All values in the table come from PBE calculations in VASP, and they cover the mean nearest-neighbour distance and surface energy of 12 films that contain nickel.

```
crystal	crystal structure	film	mean nearest-neighbour distance (Å)	surface energy (J/m²)
FeNi(100)	C2/m	8.2 Å	2.45	2.024
NiRuSi4(101)	P4/mmm	6.4 Å	2.33	1.069
NiPtSi2(100)	Pmn2_1	5.3 Å	2.31	1.543
ZrNi(001)	Cmcm	10.2 Å	2.59	1.855
Co2NiSi6(100)	I4/mmm	3.8 Å	2.30	1.500
NiAs2(001)	Pa-3	8.7 Å	2.33	0.671
NbNiSi(110)	half-Heusler	6.0 Å	2.40	1.861
HfNi3(0001)	P6_3/mmc	12.9 Å	2.54	1.986
Ga2Ni3Sb2(110)	C2/m	7.3 Å	2.40	0.979
NiCu2(111)	fluorite	6.3 Å	2.34	0.848
Ni3Ag2Sn2(001)	C2/m	15.2 Å	2.57	0.993
Cd2Ni3Sn2(110)	C2/m	7.7 Å	2.55	1.011
```

FeNi(100) has the highest surface energy in the table, at 2.024 J/m², and NiAs2(001) the lowest, at 0.671 J/m². I can't see any clear relation between the surface energy and the mean nearest-neighbour distance in this table.